# Surface energy and mean nearest-neighbour distance of films with (110) faces that contain oxygen

The table lists surface energy and mean nearest-neighbour distance for 10 films with (110) faces that contain oxygen, calculated with MACE-MPA-0 in MACE 0.3.16.

```
crystal,crystal structure,film,surface energy (J/m²),mean nearest-neighbour distance (Å)
SiO2(110),C222_1,13.1 Å,1.7,1.594
HfSiO4(110),I4_1/amd,7.0 Å,1.2,1.729
GeO2(110),C222_1,13.2 Å,1.1,1.732
Cd2Sn3O8(110),C2/m,10.9 Å,0.9,2.083
GeSnO4(110),I4_1md,9.4 Å,0.9,1.909
MgZnO2(110),P4/mmm,6.4 Å,0.7,2.140
Ta2O5(110),Cmmm,3.7 Å,0.6,1.897
Zn2CdO3(110),I4/mmm,6.7 Å,0.4,2.143
LaBiTe2O(110),P4/nmm,8.5 Å,0.4,2.671
Mg2SO(110),P4/mmm,4.9 Å,0.0,2.194
```

For the mean nearest-neighbour distance, the two ends of the table are SiO2(110) at 1.594 Å and LaBiTe2O(110) at 2.671 Å. There is a tendency for the surface energy to be lower in crystals whose mean nearest-neighbour distance is larger. Compare Cd2Sn3O8(110) with Ta2O5(110). With 2.083 Å, Cd2Sn3O8(110) has a larger mean nearest-neighbour distance than Ta2O5(110) (1.897 Å), and still its surface energy of 0.9 J/m² is higher than that of Ta2O5(110), which is 0.6 J/m².